**Maximum gap near the Fermi level and change in volume per atom of point defects in crystals that contain titanium**

Each of the 15 point defects in crystals that contain titanium in the table was calculated with r2SCAN in VASP, and the columns give the maximum gap near the Fermi level and change in volume per atom that came out.

| crystal | crystal structure | defect | max. gap near the Fermi level (eV) | change in volume (%) |
|---|---|---|---|---|
| TiVO3 | R3c | Mn-doped, cell of 40 atoms | 0.4 | 0.5 |
| Ba2TiSnO6 | Fm-3m | Hf-doped, cell of 40 atoms | 3.2 | 0.2 |
| Ba2SrTi3O9 | Amm2 | Sc-doped, cell of 30 atoms | 2.5 | 1.7 |
| MgTiN2 | Pnma | 12.5% V | 0.3 | -0.5 |
| BaTiB2O6 | R-3 | Zr-doped, cell of 40 atoms | 3.1 | 2.2 |
| LaTiNO2 | I2_12_12_1 | Y-doped, cell of 30 atoms | 1.8 | -0.9 |
| HfTiO4 | Pmc2_1 | Zr-doped, cell of 24 atoms | 3.2 | 0.3 |
| TiSi4C5 | Cm | Al-doped, cell of 30 atoms | 1.6 | 1.1 |
| SrTiO3 | cubic perovskite | Ca-doped, cell of 40 atoms | 2.3 | -0.5 |
| ZrTiPb2O6 | Pmm2 | 16.7% F | 2.5 | 2.2 |
| BaTiO3 | P4mm | Lu-doped, cell of 40 atoms | 2.5 | -1.6 |
| ThTi2O6 | C2/c | Hf-doped, cell of 36 atoms | 3.7 | 1.3 |
| TiO2 | Fd-3m | Ga-doped, cell of 24 atoms | 3.8 | 0.1 |
| Mg3Ti2O7 | Cmc2_1 | 12.5% V | 1.6 | -0.4 |
| Zr2HfTiO8 | Cmmm | N-doped, cell of 24 atoms | 1.4 | 0.9 |

The maximum gap near the Fermi level does not follow the change in volume per atom in any clear way across these crystals. Among these crystals, MgTiN2 with 12.5% V has the smallest maximum gap near the Fermi level, 0.3 eV, while Ga-doped TiO2 has the largest maximum gap near the Fermi level, 3.8 eV.